## Calculated mean nearest-neighbour distance and band gap for a set of crystals of space group Imm2

Using r2SCAN within VASP, we calculated the mean nearest-neighbour distance and band gap of 11 crystals of space group Imm2. The results are collected in the table. Values of the mean atomic mass follow from the formula of each crystal and are not calculation results.

| crystal | mean nearest-neighbour distance (Å) | band gap (eV) | mean atomic mass (u) |
|---|---|---|---|
| Mg2Cu3O5 | 1.9338 | 0.0 | 32 |
| HfAl2Cu2SnO8 | 1.9563 | 0.0 | 43 |
| Al3Ga2AsN4 | 1.9825 | 0.0 | 35 |
| Ti2W2CN | 2.0550 | 0.0 | 82 |
| Ga2BP3 | 2.1117 | 1.0 | 41 |
| TaNb5N6 | 2.2242 | 0.0 | 61 |
| Ni8SiGe3 | 2.3455 | 0.0 | 60 |
| Ga3Sb2As5 | 2.4872 | 0.8 | 83 |
| Al2GaBi2P | 2.5016 | 0.0 | 95 |
| SiGe2Sn3 | 2.5966 | 0.0 | 88 |
| ScHfV2W2 | 2.7764 | 0.0 | 116 |

The largest mean nearest-neighbour distance in the table, 2.7764 Å, belongs to ScHfV2W2, and the smallest, 1.9338 Å, to Mg2Cu3O5. Crystals with a larger mean nearest-neighbour distance tend to have a higher mean atomic mass. A counterexample is given by Ni8SiGe3 and Ti2W2CN. With a mean nearest-neighbour distance of 2.3455 Å, Ni8SiGe3 exceeds Ti2W2CN (2.0550 Å) in this respect, but its mean atomic mass, 60 u, is lower than the 82 u found for Ti2W2CN.